Crystals of space group Aem2 that contain germanium: volume per atom and lattice parameter c

Below are the volume per atom and lattice parameter c of 6 crystals of space group Aem2 that contain germanium. The values are results of PET-OMAD-S calculations carried out with UPET.

\begin{tabular}{lrr}
\hline
crystal & volume per atom (Å³) & c (Å) \\
\hline
ZnGeAs2 & 22.5 & 11.22 \\
Hg2GeSe4 & 26.0 & 11.47 \\
W2Si3Ge & 13.8 & 7.90 \\
Mo2Si3Ge & 13.7 & 7.91 \\
CdGeAs2 & 25.2 & 11.46 \\
Ti2Si3Ge & 14.4 & 8.33 \\
\hline
\end{tabular}

Crystals with a larger lattice parameter c mostly also have a larger volume per atom. One exception is Mo2Si3Ge. Its lattice parameter c is larger than that of W2Si3Ge (7.91 Å against 7.90 Å), but its volume per atom, 13.7 Å³, is smaller than that of W2Si3Ge, 13.8 Å³. For the 3 crystals that contain silicon, the mean lattice parameter c is 8.05 Å. The rest have a mean of 11.38 Å.